For 11 crystals that contain palladium, the formation energy, density and mean nearest-neighbour distance were calculated with r2SCAN using VASP. The results are collected in the following table.

| crystal | formation energy (eV/atom) | density (g/cm³) | mean nearest-neighbour distance (Å) |
|---|---|---|---|
| Co2NiPdSi4 (P1) | -0.371 | 7.123 | 2.34 |
| CoPd3Pt4Si8 (Pm) | -0.588 | 9.893 | 2.38 |
| CoPdGe (P4/nmm) | -0.245 | 9.717 | 2.40 |
| PdPtSi2 (Pmn2_1) | -0.615 | 9.934 | 2.42 |
| Pd5RuGe3 (Amm2) | -0.409 | 10.426 | 2.48 |
| La2Pd4As3P (Amm2) | -1.026 | 8.326 | 2.61 |
| GaAuPd2 (P4_2/mmc) | -0.422 | 12.870 | 2.66 |
| TiPd2 (I4/mmm) | -0.659 | 9.445 | 2.67 |
| MgAuPd2 (P4_2/mmc) | -0.484 | 11.310 | 2.72 |
| InPd2 (Pnma) | -0.559 | 10.927 | 2.74 |
| TaPd (CsCl type) | 0.029 | 14.368 | 2.78 |

In general, the mean nearest-neighbour distance is larger where the density is higher. The trend does not hold for all pairs. The density of CoPd3Pt4Si8 is higher than that of La2Pd4As3P (9.893 g/cm³ against 8.326 g/cm³), but its mean nearest-neighbour distance is smaller (2.38 Å against 2.61 Å). The density ranges from 7.123 g/cm³ for Co2NiPdSi4 to 14.368 g/cm³ for TaPd. Averaged over the 3 crystals that contain cobalt, the density is 8.911 g/cm³. The average for the other crystals is 10.951 g/cm³.